# Crystals of space group R-3m: elastic constant C12, Debye temperature and formation energy

This page collects elastic constant C12, Debye temperature and formation energy for 6 crystals of space group R-3m. All values come from rev-vdW-DF2 calculations in CP2K.

| crystal | C12 (GPa) | elastic Debye temperature (K) | formation energy (eV/atom) |
|---|---|---|---|
| CsSr4 | 6 | 115.7 | 0.0615 |
| Ga2Te2Se | 41 | 159.1 | -0.2912 |
| CaHfAs2 | 36 | 319.6 | -1.1973 |
| Ge2SeS | 25 | 358.3 | -0.3503 |
| YAlN2 | 133 | 606.3 | -1.4893 |
| ScGaN2 | 125 | 631.2 | -1.1500 |

For elastic constant C12, the values run between 6 GPa for CsSr4 and 133 GPa for YAlN2. The table shows a tendency for Debye temperature and elastic constant C12 to rise together. Compare Ge2SeS with Ga2Te2Se: Ge2SeS has the higher Debye temperature, 358.3 K against 159.1 K, while its elastic constant C12 of 25 GPa is lower than the 41 GPa of Ga2Te2Se.